This entry collects the minimum direct gaps of 6 crystals of two elements. The values are results of G0W0@PBEsol calculations performed with VASP. The crystal structures had previously been relaxed with HSE06+D3, and these calculations were made on the relaxed structures. The column of mean atomic mass is derived from the chemical formulae rather than from the calculations.

```
crystal,minimum direct gap (eV),mean atomic mass (u)
HgCl2 (CdI2 type),3.59,90
InBr3 (C2/m),4.40,89
HgCl2 (Pnma),5.11,90
AsCl3 (R-3),6.38,45
CO2 (Pnma),10.62,15
N2O (Pnma),10.77,15
```

As a rule, the minimum direct gap and the mean atomic mass move in opposite directions in this table, although individual crystals may depart from this. An exception is found in HgCl2 (Pnma) and InBr3. The minimum direct gap of HgCl2 (Pnma) is larger (5.11 eV against 4.40 eV), but its mean atomic mass, at 90 u, is higher than that of InBr3, at 89 u.